## Calculated effective hole mass and minimum direct gap for crystals that contain silicon

For 10 crystals that contain silicon, the effective hole mass and minimum direct gap were calculated with rSCAN, using VASP 6.6.1. The results are collected in the table that follows. The crystal structures used here had previously been relaxed with r2SCAN. The mean atomic mass is included for reference. It depends only on the formula and not on any calculation.

```
crystal    structure  mean atomic mass (u)  hole mass (mₑ)  minimum direct gap (eV)
SiGeSn2O8       Pmmm                  38.8             1.6                     2.03
SiGe5N8         R-3m                  35.9             0.8                     2.69
HfSiSn2O8       Pmmm                  47.7             2.0                     2.29
Si14GeSn       P-4m2                  36.5             0.2                     0.51
ZnSi2SnO6       C2/c                  33.6             3.1                     3.66
ZrSi2GeO8         Cm                  29.0             2.6                     4.81
Si2SnN4       P2_1/m                  33.0             1.3                     2.79
SiGeP2O         P2_1                  35.7             0.8                     1.76
SiGeAs2O        P2_1                  53.3             0.6                     1.41
HfSi2CO8          P3                  31.2             2.5                     5.40
```

A larger effective hole mass usually goes along with a larger minimum direct gap, although the pattern is not strict. One departure from the rule concerns SiGeSn2O8 and SiGe5N8. Although SiGeSn2O8 has the larger effective hole mass (1.6 mₑ, compared with 0.8 mₑ), its minimum direct gap of 2.03 eV is smaller than the 2.69 eV of SiGe5N8. Those 6 crystals that contain germanium average 2.20 eV in minimum direct gap, while the remaining ones average 3.54 eV. The minimum direct gap ranges from 0.51 eV for Si14GeSn to 5.40 eV for HfSi2CO8.